# Crystals of four elements: effective hole mass and volume per atom

Below are effective hole mass and volume per atom of 13 crystals of four elements. All values were calculated with PBEsol in GPAW.

| crystal | structure | hole mass (mₑ) | volume per atom (Å³) |
|---|---|---|---|
| Cs2Pb2Br3Cl3 | Fmmm | 0.148 | 37.79 |
| Al5InAs2P4 | Cm | 0.351 | 22.04 |
| KNa4CuSb2 | R-3m | 0.383 | 27.74 |
| RbPbI2Br | Pmmm | 0.384 | 43.07 |
| HfTiPb2O6 | P4/mmm | 0.420 | 13.05 |
| LaSc4InN6 | C2/m | 0.501 | 12.59 |
| NaLi3Ga4S8 | P-4 | 0.599 | 21.01 |
| KLiMgTe2 | I-4m2 | 0.653 | 30.03 |
| Al2In2SeS5 | C2 | 0.776 | 20.01 |
| CsRb3Ba4I12 | Pm | 0.950 | 45.97 |
| Li3TaTe2Se2 | Cmm2 | 1.116 | 32.32 |
| Cs2SiCl2F4 | I4/mmm | 2.025 | 22.46 |
| LaYTa2O8 | C2 | 2.076 | 12.80 |

No clear trend links the volume per atom to the effective hole mass in these crystals. The volume per atom barely separates Al5InAs2P4 from Cs2SiCl2F4 (22.04 Å³, 22.46 Å³). The effective hole mass does: 0.351 mₑ for Al5InAs2P4, 2.025 mₑ for Cs2SiCl2F4.